Table of Debye temperature and volume per atom for crystals of space group Pm

With MACE-MPA-0 in MACE 0.3.16, we calculate the Debye temperature and volume per atom of 12 crystals of space group Pm and list them below.

```
crystal	elastic Debye temperature (K)	volume per atom (Å³)
CoPtIr2Si4	391	14.05
Ga2In2Sb3As	211	31.50
CoNiRu2Si4	520	12.89
NiPtIr2Si4	388	14.15
Ni2PdRuGe4	323	14.87
Ti2V2Si3Ge	570	14.21
Sc4GaIn3N8	582	11.86
GeSnBiSb3Te8	130	31.70
TaNb2VC2N2	528	10.76
Ti4Ni3IrSi4	491	13.63
NiPd2PtGe4	281	15.87
Ti5NiSiPbB	431	15.22
```

We find the highest Debye temperature for Sc4GaIn3N8, at 582 K, and the lowest Debye temperature for GeSnBiSb3Te8, at 130 K. The Debye temperature and the volume per atom mostly move in opposite directions in this table. Ti2V2Si3Ge and Ti4Ni3IrSi4 break the tendency. The Debye temperature is higher for Ti2V2Si3Ge (570 K, against 491 K), while the volume per atom is larger for Ti2V2Si3Ge (14.21 Å³, against 13.63 Å³).